## Table of surface energy and work function for films that contain silver

This table gives the surface energy and work function for 10 films that contain silver. The values come from calculations with PBE, done in GPAW.

| crystal | crystal structure | film | surface energy (J/m²) | work function (eV) |
|---|---|---|---|---|
| GaAg2(10-10) | P-62m | 6.8 Å | 0.74 | 4.474 |
| CuAg2Sn(100) | Pmn2_1 | 7.1 Å | 0.63 | 4.414 |
| GaAg2Sn(11-20) | P-6m2 | 6.5 Å | 0.32 | 4.264 |
| CoAg(11-20) | R-3m | 5.4 Å | 1.13 | 4.250 |
| CdAg2(010) | Immm | 8.3 Å | 0.80 | 4.109 |
| KAg3Se2(100) | C2/m | 15.1 Å | 0.42 | 4.074 |
| InAg3(11-20) | P-6m2 | 7.7 Å | 0.56 | 4.066 |
| AgPb(110) | CsCl type | 10.3 Å | 0.41 | 4.022 |
| LiAg(10-10) | NiAs type | 5.1 Å | 0.64 | 3.407 |
| SrAg2(110) | Imma | 10.3 Å | 0.70 | 3.169 |

Of all crystals in the table, CoAg(11-20) has the highest surface energy, at 1.13 J/m². The lowest surface energy belongs to GaAg2Sn(11-20), at 0.32 J/m². In this table, the surface energy and the work function show no clear relation. CuAg2Sn(100) and LiAg(10-10) have nearly the same surface energy, 0.63 J/m² and 0.64 J/m². Their work function differs clearly, 4.414 eV against 3.407 eV.